### Crystals that contain oxygen: calculated density, band gap and volume per atom

Using optB86b-vdW as implemented in VASP 6.6.1, we computed the density, band gap and volume per atom of 12 crystals that contain oxygen. The table below summarizes these values. The mean atomic mass is included for reference and is obtained from the formula alone, not from the calculations.

<table>
<tr><th>crystal</th><th>density (g/cm³)</th><th>band gap (eV)</th><th>mean atomic mass (u)</th><th>volume per atom (Å³)</th></tr>
<tr><td>BAsO4 (I-4)</td><td>3.620</td><td>4.27</td><td>25.0</td><td>11.45</td></tr>
<tr><td>SiGeN2O (Cc)</td><td>3.696</td><td>3.55</td><td>28.9</td><td>13.00</td></tr>
<tr><td>LaAlO3 (cubic perovskite)</td><td>6.523</td><td>3.56</td><td>42.8</td><td>10.89</td></tr>
<tr><td>HfSiO4 (F-43m)</td><td>3.228</td><td>4.56</td><td>45.1</td><td>23.20</td></tr>
<tr><td>SrNbO3 (cubic perovskite)</td><td>5.635</td><td>0.00</td><td>45.7</td><td>13.47</td></tr>
<tr><td>LiWO3 (cubic perovskite)</td><td>6.765</td><td>0.00</td><td>47.8</td><td>11.72</td></tr>
<tr><td>SrNb2PbO6 (P4/mmm)</td><td>7.214</td><td>0.00</td><td>57.7</td><td>13.27</td></tr>
<tr><td>BaSnO3 (cubic perovskite)</td><td>7.081</td><td>0.70</td><td>60.8</td><td>14.26</td></tr>
<tr><td>InAgO2 (R-3m)</td><td>7.077</td><td>0.29</td><td>63.7</td><td>14.94</td></tr>
<tr><td>CdO (rock salt)</td><td>8.026</td><td>0.00</td><td>64.2</td><td>13.28</td></tr>
<tr><td>HfO2 (rutile)</td><td>9.312</td><td>3.91</td><td>70.2</td><td>12.51</td></tr>
<tr><td>CoPtSeO (R3m)</td><td>10.410</td><td>0.00</td><td>87.2</td><td>13.92</td></tr>
</table>

Crystals with a higher density tend to have a higher mean atomic mass as well. An exception is SiGeN2O: its density is higher than that of HfSiO4 (3.696 g/cm³ against 3.228 g/cm³), yet its mean atomic mass is lower (28.9 u against 45.1 u). The lower density of HfSiO4 compared with SiGeN2O, despite its heavier atoms, follows from its volume per atom of 23.20 Å³, which exceeds the 13.00 Å³ of SiGeN2O. Of all the entries, CoPtSeO reaches the highest density, 10.410 g/cm³, whereas HfSiO4 shows the lowest, 3.228 g/cm³.